### Table of mean nearest-neighbour distance, band gap, effective electron mass and lattice parameter c for crystals of space group Cm that contain tellurium

Calculations with optPBE-vdW, carried out in VASP 6.6.1, yielded the mean nearest-neighbour distance, band gap, effective electron mass and lattice parameter c of the 6 crystals of space group Cm that contain tellurium shown in the table.

```
crystal	mean nearest-neighbour distance (Å)	band gap (eV)	electron mass (mₑ)	c (Å)
Mg4BeCdTe6	2.6769	2.1	0.2	7.4047
Mg3Be2CdTe6	2.6190	2.0	0.2	7.3174
Si2TeS3	2.2243	1.8	1.0	5.7053
Ga3InTe2S4	2.4091	1.8	0.2	7.4549
GaIn3Te2S4	2.4863	1.5	0.2	7.4943
Si2Te3S	2.3677	0.6	0.6	6.4363
```

With 2.6769 Å, the mean nearest-neighbour distance of Mg4BeCdTe6 is the largest in the table. That of Si2TeS3, 2.2243 Å, is the smallest. A larger effective electron mass is in general accompanied by a smaller mean nearest-neighbour distance.